The table lists band gaps for 11 crystals of space group C2 that contain phosphorus, calculated with r2SCAN in VASP. The geometries are those obtained from an earlier relaxation with PBE. Unlike the other quantities, the mean atomic mass requires no calculation of the crystal. It is fixed by the formula.

```
crystal	band gap (eV)	mean atomic mass (u)
Al3As2PO12	4.74	25
ZnCdP2O7	3.84	32
Bi2AsPO8	3.82	54
In2AsPO8	2.78	39
Au2AsPO8	2.03	52
Al2Ga3In3P8	1.81	53
Al5Sb2AsP2	1.58	52
ZnAl2P2I2	1.33	62
Ga2In2SbAs2P	0.23	84
TaNbP2	0.00	84
Nb4AsP3	0.00	67
```

- The mean atomic mass is almost equal for Bi2AsPO8 (54 u) and Al2Ga3In3P8 (53 u). The band gap, however, differs clearly: 3.82 eV against 1.81 eV.
- On the whole, band gap decreases as mean atomic mass increases. Entries with a higher mean atomic mass mostly show a smaller band gap.
- The tendency does not hold for Bi2AsPO8 compared with Al5Sb2AsP2. Although the mean atomic mass of Bi2AsPO8 is higher (54 u against 52 u), its band gap, 3.82 eV, is larger than the 1.58 eV of Al5Sb2AsP2.
- Splitting the table into the 5 crystals that contain oxygen and the remainder gives mean band gaps of 3.44 eV and 0.83 eV, respectively.